Values of minimum direct gap, mean nearest-neighbour distance and electron affinity in a set of films with (10-10) faces

We calculated the minimum direct gap, mean nearest-neighbour distance and electron affinity of 10 films with (10-10) faces with LDA, using CP2K 2026.2, and list them in the following table.

```
crystal	crystal structure	film	minimum direct gap (eV)	mean nearest-neighbour distance (Å)	electron affinity (eV)
CdS(10-10)	NiAs type	13.2 Å	0.5	2.67	5.371
Cd3TeSe2(10-10)	–	11 Å, Te at the surface	0.7	2.63	4.500
CdSe(10-10)	–	11 Å, Se at the surface	1.1	2.58	4.701
Cd3Se2S(10-10)	–	11 Å, S at the surface	1.2	2.52	4.837
ZnSe(10-10)	wurtzite	13.8 Å	1.6	2.38	4.062
ZnS(10-10)	P6_3mc	7.7 Å	0.9	2.20	4.135
InN(10-10)	wurtzite	9.2 Å	0.3	2.08	5.123
Si5SnC6(10-10)	P31m	14.3 Å	2.1	1.85	4.208
AlGaCu2O4(10-10)	P-3m1	7.6 Å	1.5	1.85	4.378
CdCN2(10-10)	R-3m	6.1 Å	0.6	1.45	4.963
```

Crystals with a larger minimum direct gap tend to have a smaller electron affinity. Cd3Se2S(10-10) runs against this trend: its minimum direct gap is larger than that of Cd3TeSe2(10-10) (1.2 eV against 0.7 eV), yet its electron affinity is larger (4.837 eV against 4.500 eV). Si5SnC6(10-10) has the largest minimum direct gap (2.1 eV) and InN(10-10) the smallest minimum direct gap (0.3 eV).